## Formation energy and mean nearest-neighbour distance calculated for crystals of space group P4/nmm

The values in the table were obtained from PBE calculations in VASP 6.6.1 and cover the formation energy and mean nearest-neighbour distance of 15 crystals of space group P4/nmm. No calculation was needed for the mean atomic mass, which followed from the formula.

| crystal | mean atomic mass (u) | formation energy (eV/atom) | mean nearest-neighbour distance (Å) |
|---|---|---|---|
| BaSrScNbO6 | 45.9 | -3.0747 | 2.169 |
| LiGdSO | 53.1 | -2.4342 | 2.349 |
| SrAgSeF | 73.4 | -2.0386 | 2.659 |
| CsLiCl2 | 52.7 | -1.9268 | 2.706 |
| BaZnAsF | 74.2 | -1.9073 | 2.632 |
| ZrVN | 52.1 | -1.2217 | 2.114 |
| SrAgHSe | 68.9 | -0.7854 | 2.652 |
| BaMgGe | 78.1 | -0.5536 | 3.067 |
| LaZn2InAs | 91.9 | -0.4451 | 2.767 |
| AlFe2Co4Ge | 55.9 | -0.2742 | 2.465 |
| TiWN | 81.9 | -0.2624 | 2.158 |
| ScPdC2 | 43.8 | -0.1275 | 1.780 |
| HfCd | 145.4 | -0.0828 | 3.067 |
| SrTiBePb2 | 111.8 | -0.0019 | 2.853 |
| NbRuN | 69.3 | 0.1437 | 2.063 |

A larger mean nearest-neighbour distance tended to go with a higher mean atomic mass in this set. Against this tendency, CsLiCl2 had a larger mean nearest-neighbour distance than TiWN (2.706 Å against 2.158 Å) but a mean atomic mass that was lower (52.7 u against 81.9 u).